For this sheet I ran PBE calculations in GPAW on 10 crystals that contain tin. The table gives the resulting band gaps. Before these calculations, I relaxed the crystal structures with r2SCAN. The column of mean atomic mass needs no calculation, since the formula determines it. A calculation of this type does not tell me whether a crystal can be made, and some of those listed exist only on paper.

\begin{tabular}{lrrr}
\hline
crystal & structure & mean atomic mass (u) & band gap (eV) \\
\hline
AuPdSn4Bi4 & C2 & 161.4 & 0.0 \\
HfSnTe2Se2 & C2 & 118.4 & 0.4 \\
InSn & P3m1 & 116.8 & 0.0 \\
CuSn4 & Ccce & 107.7 & 0.0 \\
Ge4SnC & P3m1 & 70.2 & 0.0 \\
Si3Sn2 & Cm & 64.3 & 0.0 \\
CaHf2SnO6 & Amm2 & 61.2 & 3.3 \\
Ba3Ti2SnO9 & Amm2 & 51.4 & 2.3 \\
Zn2SnO4 & Pbam & 44.8 & 1.3 \\
SnCN2 & R-3m & 39.7 & 0.5 \\
\hline
\end{tabular}

In most cases, the crystal with the larger band gap has the lower mean atomic mass. The tendency does not hold for HfSnTe2Se2 and Ge4SnC: although the band gap of HfSnTe2Se2 (0.4 eV) is larger than that of Ge4SnC (0.0 eV), the mean atomic mass of HfSnTe2Se2 (118.4 u) is higher than that of Ge4SnC (70.2 u). Split into two groups, the table gives a mean band gap of 2.3 eV for the 3 crystals that contain oxygen and 0.1 eV for all others.